This table collects calculated band gaps for 8 crystals that contain hafnium, obtained with PW91 in SIESTA. These calculations start from structures relaxed with another method, r2SCAN. The column for mean atomic mass is derived from the formula alone.

\begin{tabular}{lrrr}
\hline
crystal & structure & band gap (eV) & mean atomic mass (u) \\
\hline
ZrHfSe4 & Cmmm & 0.000 & 97.6 \\
HfMoN2 & P-6m2 & 0.000 & 75.6 \\
Zr5Hf3N8 & P-6m2 & 0.000 & 69.0 \\
HfMoCN & R3m & 0.000 & 75.1 \\
Ba3HfSn2O9 & P4/mmm & 1.326 & 64.8 \\
HfTiO4 & Cm & 3.081 & 48.4 \\
ZrHf3O8 & Cmmm & 3.425 & 62.9 \\
SrCaHfSnO6 & F-43m & 3.864 & 52.1 \\
\hline
\end{tabular}

The 4 crystals that contain oxygen have a mean band gap of 2.924 eV, the others a mean of 0.000 eV. In this table, the band gap tends to fall as the mean atomic mass rises. Compare ZrHf3O8 and HfTiO4: the mean atomic mass is 62.9 u for ZrHf3O8 and 48.4 u for HfTiO4, yet the band gap of ZrHf3O8, 3.425 eV, is larger than that of HfTiO4, 3.081 eV.